**Crystals that contain manganese: volume per atom, maximum atomic spin moment and degree of spin polarisation near the Fermi level**

The rows hold 9 crystals that contain manganese. Their volume per atom, maximum atomic spin moment and degree of spin polarisation near the Fermi level are calculated values, obtained with rev-vdW-DF2 in VASP.

```
crystal       structure  volume per atom (Å³)  max. spin moment of an atom (μB)  degree of spin polarisation (%)
Mn2As3P2Cl3        P31m                21.093                             3.971                             7.05
MnPtAs         P4_2/mmc                18.117                             3.914                            11.19
Mn2Sb2Te5         P-3m1                28.618                             4.128                            12.83
MnPtSn         P4_2/mmc                20.062                             3.905                            21.55
MnCo3        Cu3Au type                10.333                             2.156                            34.70
MnSi              P2_13                11.417                             0.966                            39.60
MnPb              P2_13                20.033                             3.212                            47.35
MnInPCl             R3m                20.023                             2.758                            52.57
MnBiO3              R3c                12.204                             3.638                            97.39
```

Sort the rows by maximum atomic spin moment, and the volume per atom mostly rises along with it. Compare MnPtAs with MnPb. The maximum atomic spin moment is 3.914 μB for MnPtAs and 3.212 μB for MnPb. The volume per atom is 18.117 Å³ and 20.033 Å³. So MnPtAs has the larger maximum atomic spin moment and yet the smaller volume per atom. The largest volume per atom belongs to Mn2Sb2Te5 (28.618 Å³), and the smallest volume per atom to MnCo3 (10.333 Å³).